# Table of density, volume per atom and transverse speed of sound for crystals of two elements

Using SIESTA 5.4.2 at the revPBE level, we calculated the density, volume per atom and transverse speed of sound of 17 crystals of two elements. The results are tabulated below. The mean atomic mass is derived from the formula alone and is included for reference.

\begin{tabular}{lrrrrr}
\hline
crystal & structure & density (g/cm³) & volume per atom (Å³) & mean atomic mass (u) & transverse speed of sound (km/s) \\
\hline
CuPt3 & Cu3Au type & 17.94 & 15.0 & 162.20 & 1.8 \\
CdAu & WC type & 12.83 & 20.0 & 154.69 & 1.3 \\
TaNb & Cmmm & 12.29 & 18.5 & 136.93 & 2.0 \\
TaNb & CsCl type & 12.31 & 18.5 & 136.93 & 2.0 \\
Pd3Pt & Cu3Au type & 13.76 & 15.5 & 128.59 & 1.9 \\
Ba3Sr & Fm-3m & 3.64 & 57.0 & 124.90 & 2.0 \\
HgS & rock salt & 9.01 & 21.5 & 116.33 & 1.6 \\
MoSb & CsCl type & 9.53 & 19.0 & 108.86 & 2.8 \\
HgO & wurtzite & 9.59 & 18.7 & 108.29 & 0.8 \\
HgO & zinc blende & 9.59 & 18.7 & 108.29 & 0.6 \\
FeMo & CsCl type & 9.02 & 14.0 & 75.90 & 2.8 \\
TiRu & CsCl type & 8.30 & 14.9 & 74.47 & 3.6 \\
WO3 & P6/mmm & 6.20 & 15.5 & 57.96 & 4.2 \\
ZrC & rock salt & 6.49 & 13.2 & 51.62 & 5.0 \\
SiGe & zinc blende & 3.66 & 22.9 & 50.36 & 4.0 \\
AlNi & CsCl type & 5.77 & 12.3 & 42.84 & 3.5 \\
TiC & rock salt & 4.81 & 10.3 & 29.94 & 6.1 \\
\hline
\end{tabular}

There is a broad tendency for a higher transverse speed of sound to go with a lower mean atomic mass. For TaNb (Cmmm) and HgO (wurtzite) the pattern is reversed: TaNb (Cmmm) has the higher transverse speed of sound (2.0 km/s vs 0.8 km/s) but the higher mean atomic mass (136.93 u vs 108.29 u). TaNb (CsCl type) and HgO (zinc blende) provide a further counter-example. The transverse speed of sound is higher for TaNb (CsCl type) than for HgO (zinc blende), at 2.0 km/s and 0.6 km/s respectively, whereas the mean atomic mass of TaNb (CsCl type) (136.93 u) is higher than that of HgO (zinc blende) (108.29 u).